### Results for sheets that contain copper: effective electron mass and ionisation energy

Using VASP at the PBE+D3(BJ) level, we obtain the effective electron mass and ionisation energy of 6 sheets that contain copper, listed in the table.

| crystal | form | electron mass (mₑ) | ionisation energy (eV) |
|---|---|---|---|
| CuI | 2 layers | 0.30 | 4.67 |
| CuTeBr | 2 layers | 0.74 | 5.13 |
| Cu2WSe2S2 | 2 layers | 1.32 | 5.40 |
| Cu2WS4 | single layer | 1.38 | 5.66 |
| CuTe2Cl | 2 layers | 2.69 | 5.03 |
| CuH2SO5 | single layer | 5.34 | 6.86 |

Crystals with a higher ionisation energy mostly have a larger effective electron mass as well. A comparison of Cu2WSe2S2 and CuTe2Cl runs against this tendency. Cu2WSe2S2 has the higher ionisation energy of the two (5.40 eV against 5.03 eV), while its effective electron mass (1.32 mₑ) is smaller than that of CuTe2Cl (2.69 mₑ). Among the crystals, CuH2SO5 reaches the highest ionisation energy with 6.86 eV, while CuI shows the lowest ionisation energy with 4.67 eV. The mean ionisation energy is 5.97 eV among the 3 crystals that contain sulfur and 4.94 eV among the others.